CP2K calculations at the optB88-vdW level provide the bulk modulus, band gap and volume per atom listed here for 9 crystals with the zinc-blende structure.

| crystal | bulk modulus (GPa) | band gap (eV) | volume per atom (Å³) |
|---|---|---|---|
| AlN | 192.3 | 3.545 | 10.59 |
| AlP | 82.3 | 1.849 | 20.83 |
| GaN | 169.7 | 1.406 | 11.91 |
| GaP | 76.0 | 1.346 | 21.06 |
| AlSb | 48.5 | 1.285 | 30.33 |
| CdSe | 46.5 | 0.393 | 29.99 |
| InAs | 48.0 | 0.000 | 30.00 |
| PdTe | 65.3 | 0.000 | 28.62 |
| GaAs | 58.7 | 0.000 | 24.11 |

Band gap falls at each step along GaN 1.406 eV, GaP 1.346 eV, GaAs 0.000 eV, where one element moves down its group. Crystals with a larger band gap mostly have a higher bulk modulus as well. AlSb and PdTe go against this tendency. The band gap of AlSb is larger (1.285 eV against 0.000 eV), but its bulk modulus is lower (48.5 GPa against 65.3 GPa).